**Calculated Young's modulus, minimum direct gap and volume per atom of crystals of three elements**

For 14 crystals of three elements, the table gives the Young's modulus, minimum direct gap and volume per atom as calculated with LDA in VASP 6.6.1.

```
crystal                Young's modulus (GPa)  minimum direct gap (eV)  volume per atom (Å³)
Al3GaSb4 (P-4m2)                        77.6                     0.85                 28.56
MgCdSe2 (P3m1)                          41.5                     1.27                 26.38
In3AsP2 (P6_3mc)                        81.5                     0.23                 25.66
YAgSe2 (P3m1)                           46.4                     1.48                 24.48
Zn2TeSe (P3m1)                          70.8                     0.45                 24.37
Al2InAs3 (P3m1)                         91.4                     0.84                 24.07
HfRhBi (half-Heusler)                  155.0                     0.51                 20.84
Zn2CdS3 (P3m1)                          74.8                     1.40                 20.35
B6Sb5P (P3m1)                          221.0                     0.65                 16.59
Zr3HfO8 (C222)                         111.2                     4.02                 13.85
ZrHf3O8 (P2/m)                         276.1                     3.74                 12.19
MgZnF4 (Cmmm)                          115.5                     4.92                 10.76
Al5GaN6 (P31m)                         305.7                     3.96                 10.41
ScAlO3 (R3c)                           275.4                     4.84                  9.50
```

The Young's modulus ranges from 41.5 GPa for MgCdSe2 to 305.7 GPa for Al5GaN6. Crystals with a higher Young's modulus tend to have a smaller volume per atom, though not without exception. The tendency does not hold for Al3GaSb4 and YAgSe2. Although Al3GaSb4 has a higher Young's modulus (77.6 GPa, compared with 46.4 GPa), its volume per atom is larger: 28.56 Å³ against 24.48 Å³.